## Work function and density of states near the Fermi level of films that contain zirconium

For 14 films that contain zirconium I calculated the work function and density of states near the Fermi level with PBEsol, using CP2K 2026.2. The results are in the table.

```
crystal         crystal structure                     film  work function (eV)  DOS within 0.2 eV of the Fermi level (states/eV per atom)
Zr5Ru3Mo2(110)                  –  11 Å, Mo at the surface                4.66                                                      0.906
ZrHfTi6(0001)                   –   9 Å, Zr at the surface                4.46                                                      1.559
MgZr6Sn(111)                    –  10 Å, Sn at the surface                4.37                                                      1.310
ZrTiCo(001)                     –  10 Å, Zr at the surface                4.30                                                      1.076
Zr2Nb3Rh5(101)                  –  11 Å, Zr at the surface                4.27                                                      0.844
MgScZr6(111)                    –  10 Å, Sc at the surface                4.26                                                      1.215
Zr5Pt2Ru3(110)                  –  11 Å, Pt at the surface                4.03                                                      0.435
Zr5Co2Ru3(110)                  –  11 Å, Co at the surface                4.00                                                      0.561
Zr3HfZnPt(100)                  –  11 Å, Hf at the surface                3.93                                                      1.169
ZrHfN2(11-20)               P-6m2                    6.3 Å                3.84                                                      0.572
ZrTiSi2(010)               Pmc2_1                   10.3 Å                3.83                                                      0.701
ZrVC2(110)                 P4/mmm                    8.9 Å                3.79                                                      0.358
ZrWC2(11-20)                P-6m2                    6.2 Å                3.79                                                      0.561
ZrTi2N3(010)                 Immm                    8.7 Å                2.74                                                      0.456
```

Crystals with a larger work function mostly had a higher density of states near the Fermi level as well. Zr5Pt2Ru3(110) and ZrTiSi2(010) did not fit this. The work function of Zr5Pt2Ru3(110) was larger (4.03 eV against 3.83 eV), but its density of states near the Fermi level was lower, 0.435 states/eV per atom against 0.701 states/eV per atom.